Calculated with AM05 in Quantum ESPRESSO 7.5, the maximum atomic spin moment and maximum gap near the Fermi level of 8 point defects in crystals that contain oxygen are collected in the table below. Structures used here come from an earlier relaxation with PBE.

```
crystal        crystal structure                                       defect  max. spin moment of an atom (μB)  max. gap near the Fermi level (eV)
Zr3HfO8                     Pmm2                   Bi-doped, cell of 24 atoms                              0.13                                 3.1
Cs3ScV2O8                  P-3m1  Cs vacancy (12-fold site), cell of 27 atoms                              0.08                                 3.1
Li2NbAsO6                     R3                   Sn-doped, cell of 40 atoms                              0.12                                 2.7
Lu2TaNbSi4O16              P-4m2   Si vacancy (site 1 of 3), cell of 23 atoms                              0.59                                 2.6
NaLiTaNbO6                    C2            Cu interstitial, cell of 31 atoms                              0.15                                 2.1
KAlMo2O8                   P-3m1            Mo interstitial, cell of 37 atoms                              1.00                                 1.9
Nb2O5                       C2/c                 Nb vacancy, cell of 27 atoms                              1.10                                 1.7
NbSbO5                        Cc                 Nb vacancy, cell of 27 atoms                              1.17                                 1.3
```

On average, the maximum gap near the Fermi level is 2.1 eV for the 5 crystals that contain niobium and 2.7 eV for the rest. The maximum gap near the Fermi level and the maximum atomic spin moment tend to move in opposite directions: crystals with a larger maximum gap near the Fermi level mostly show a smaller maximum atomic spin moment. An exception is Bi-doped Zr3HfO8 against Sn-doped Li2NbAsO6: Bi-doped Zr3HfO8 has the larger maximum gap near the Fermi level of the two (3.1 eV against 2.7 eV), yet its maximum atomic spin moment of 0.13 μB is larger than that of Sn-doped Li2NbAsO6 (0.12 μB).